Calculations with PET-OMAD-S, carried out in UPET, gave the transverse speed of sound, formation energy, longitudinal speed of sound and volume per atom of 13 crystals that contain cadmium shown in the table.

| crystal | transverse speed of sound (km/s) | formation energy (eV/atom) | longitudinal speed of sound (km/s) | volume per atom (Å³) |
|---|---|---|---|---|
| ZnBeCdTe3 (Cc) | 1.96 | -0.36 | 3.7 | 27.705 |
| TiCdP2 (R3m) | 1.88 | -0.23 | 3.8 | 21.838 |
| CdSiN2 (P3m1) | 3.39 | -0.24 | 6.5 | 12.032 |
| Cs2CdPbBr6 (P4/mmm) | 1.38 | -1.37 | 2.7 | 36.843 |
| Zn2CdS3 (P3m1) | 2.44 | -0.74 | 4.8 | 20.969 |
| Cd3TeSeS (P3m1) | 1.61 | -0.49 | 3.5 | 28.867 |
| MgCdS2 (P3m1) | 2.15 | -1.03 | 4.7 | 23.638 |
| Cd2Sn2As3P (C2) | 2.16 | -0.09 | 4.0 | 27.201 |
| Na6CdI8 (Fm-3m) | 1.52 | -1.24 | 2.5 | 34.770 |
| Cd2SiGeN4 (P2_1) | 3.49 | -0.39 | 6.5 | 12.422 |
| LiLaCdSbAs (Pmmm) | 1.85 | -0.65 | 3.5 | 23.343 |
| ZnCdSe2 (R3m) | 1.94 | -0.60 | 3.9 | 25.188 |
| HgCdTe2 (R3m) | 1.24 | -0.25 | 2.8 | 34.449 |

The longitudinal speed of sound tended to be higher where the transverse speed of sound was higher, with some exceptions. The trend was broken by Na6CdI8 and HgCdTe2: although the transverse speed of sound was higher for Na6CdI8 (1.52 km/s) than for HgCdTe2 (1.24 km/s), the longitudinal speed of sound of Na6CdI8 was lower, at 2.5 km/s against 2.8 km/s.